Progress table: density of states near the Fermi level, change in volume per atom and distance to the site's neighbours of point defects in crystals that contain germanium

I have now computed density of states near the Fermi level, change in volume per atom and distance to the site's neighbours for 8 point defects in crystals that contain germanium with PBE, running GPAW 26.7.0, and the results are collected in the following table.

<table>
<tr><th>crystal</th><th>crystal structure</th><th>defect</th><th>DOS within 0.4 eV of the Fermi level (states/eV per atom)</th><th>change in volume (%)</th><th>mean distance to neighbours (Å)</th></tr>
<tr><td>Al6SiGe</td><td>P-6m2</td><td>25% Zn</td><td>0.425</td><td>-0.716</td><td>2.85</td></tr>
<tr><td>PtGe2</td><td>Pnnm</td><td>6.25% Ga, +1% biaxial strain in the (100) plane</td><td>0.424</td><td>0.385</td><td>2.59</td></tr>
<tr><td>SiGe4C</td><td>P3m1</td><td>Al-doped, cell of 24 atoms</td><td>0.146</td><td>-0.074</td><td>2.42</td></tr>
<tr><td>SiGe2C</td><td>Pmm2</td><td>Al-doped, cell of 32 atoms</td><td>0.180</td><td>4.989</td><td>2.46</td></tr>
<tr><td>BeGeAs2</td><td>R3m</td><td>Sb-doped, cell of 28 atoms</td><td>0.121</td><td>2.141</td><td>2.67</td></tr>
<tr><td>NiPdGe</td><td>P4/nmm</td><td>12.5% Fe</td><td>0.318</td><td>-1.026</td><td>2.84</td></tr>
<tr><td>GeSn</td><td>P4/nmm</td><td>B-doped, cell of 32 atoms</td><td>0.522</td><td>-2.185</td><td>2.96</td></tr>
<tr><td>Ge7C</td><td>P-43m</td><td>O-doped, cell of 32 atoms</td><td>0.206</td><td>1.656</td><td>2.34</td></tr>
</table>

B-doped GeSn comes out with the largest distance to the site's neighbours in the table, 2.96 Å, while the smallest distance to the site's neighbours, 2.34 Å, belongs to O-doped Ge7C. Broadly, a crystal with a larger change in volume per atom has a smaller distance to the site's neighbours in these results. The trend fails for Sb-doped BeGeAs2 and Al-doped SiGe4C. Sb-doped BeGeAs2 leads in change in volume per atom, 2.141 % to -0.074 %, and yet its distance to the site's neighbours of 2.67 Å is larger than the 2.42 Å of Al-doped SiGe4C. The mean distance to the site's neighbours differs between the two groups, at 2.41 Å for the 3 crystals that contain carbon and 2.78 Å for all others.